### Effective hole mass, volume per atom and density of crystals of space group P2/m

Table of effective hole mass, volume per atom and density for 11 crystals of space group P2/m. The calculations were done in GPAW with PBEsol. The mean atomic mass doesn't depend on the calculations at all. It follows from the formula.

```
crystal     mean atomic mass (u)  hole mass (mₑ)  volume per atom (Å³)  density (g/cm³)
NaLaMg4Bi4                 109.5           0.165                 30.08             6.04
NaLaMg4Sb4                  74.6           0.243                 28.37             4.37
ScAlIn2N4                   44.7           0.448                 11.17             6.65
FeSeS                       55.6           0.708                 14.63             6.31
NaMgHI2                     60.4           0.718                 25.61             3.92
YScAlInN4                   41.5           0.808                 11.52             5.98
NaMgHBr2                    41.6           1.185                 20.77             3.33
Mg4GeSnO8                   29.8           1.719                 10.46             4.72
Hf2GeSnO8                   56.4           1.752                 11.70             8.00
BaSrAs4O12                  39.8           2.410                 13.17             5.02
BaSrP4O12                   30.0           2.834                 11.44             4.36
```

There is a general tendency for a larger effective hole mass to come with a lower mean atomic mass. Compare Hf2GeSnO8 with YScAlInN4: effective hole mass is 1.752 mₑ and 0.808 mₑ, mean atomic mass is 56.4 u and 41.5 u. So Hf2GeSnO8 has the larger effective hole mass but the higher mean atomic mass. Likewise for NaMgHI2 and ScAlIn2N4: with 0.718 mₑ against 0.448 mₑ, NaMgHI2 has the larger effective hole mass, yet NaMgHI2 is the one whose mean atomic mass is higher (60.4 u vs. 44.7 u).